# Data set on crystals that contain indium: estimated Vickers hardness and longitudinal speed of sound

This section reports the estimated Vickers hardness and longitudinal speed of sound of 8 crystals that contain indium. The values were calculated with the unnamed plane-wave code, using r2SCAN+rVV10. The mean atomic mass in the table is not a calculated result but follows from the chemical formula.

| crystal | mean atomic mass (u) | estimated Vickers hardness (GPa) | longitudinal speed of sound (km/s) |
|---|---|---|---|
| Al2Ga3InN6 (P31m) | 38 | 16.2 | 7.804 |
| GaInAs2 (Amm2) | 84 | 5.5 | 4.557 |
| GaInAs2 (P-4m2) | 84 | 5.4 | 4.561 |
| In3As2P (P3m1) | 88 | 4.6 | 4.415 |
| In6SbAs2P3 (P31m) | 88 | 4.4 | 4.371 |
| GaInAs2 (R3m) | 84 | 5.4 | 4.532 |
| In4As3P (Amm2) | 89 | 4.5 | 4.354 |
| In3As2P (Imm2) | 88 | 4.6 | 4.412 |

An inverse relation between longitudinal speed of sound and mean atomic mass is observed: a higher longitudinal speed of sound mostly goes with a lower mean atomic mass. Of the crystals listed, Al2Ga3InN6 has the highest longitudinal speed of sound, 7.804 km/s, and In4As3P has the lowest longitudinal speed of sound, 4.354 km/s.